**Data for crystals that contain scandium: densities**

I used SIESTA 5.4.2 with PBE to calculate the densities of 12 crystals that contain scandium. The table collects the results. The mean atomic mass in the table is not a calculated result. It follows from the formula.

| crystal | structure | density (g/cm³) | mean atomic mass (u) |
|---|---|---|---|
| YSc2InN4 | R-3m | 5.68 | 43.7 |
| ScAlN2 | R-3m | 4.13 | 25.0 |
| Sc3InC | Pm-3m | 4.58 | 52.3 |
| ScTiBi2O6 | R3 | 7.59 | 60.7 |
| ScCuF4 | R-3m | 4.21 | 30.7 |
| ScCoO3 | R-3c | 5.22 | 30.4 |
| ScGaO3 | R3c | 4.87 | 32.5 |
| ScTaO4 | Pnc2 | 6.74 | 48.3 |
| Na2ScAgF6 | Fm-3m | 3.07 | 31.3 |
| ScAl2GaS6 | R3 | 3.16 | 36.1 |
| ScB3N4 | Cm | 3.17 | 16.7 |
| LuScAu2Sn2 | P-4m2 | 9.88 | 141.9 |

No crystal here has a density above that of LuScAu2Sn2 (9.88 g/cm³) or below that of Na2ScAgF6 (3.07 g/cm³). Where the mean atomic mass is higher, the density tends to be higher too. I note ScAl2GaS6 and ScCoO3 as one departure from the rule. The mean atomic mass of ScAl2GaS6 (36.1 u) is higher than that of ScCoO3 (30.4 u), and still its density, 3.16 g/cm³, is lower than 5.22 g/cm³. Although the atoms of ScAl2GaS6 are heavier than those of ScCoO3, ScAl2GaS6 has the lower density, because its volume per atom is 18.97 Å³ compared with 9.66 Å³. Na2ScAgF6 and ScAlN2 also go against the tendency: Na2ScAgF6 has the higher mean atomic mass (31.3 u against 25.0 u), yet its density is lower than that of ScAlN2 (3.07 g/cm³ against 4.13 g/cm³). I find Na2ScAgF6 to be less dense than ScAlN2 despite its heavier atoms. Each atom occupies more space (16.93 Å³ against 10.04 Å³), and that accounts for the difference.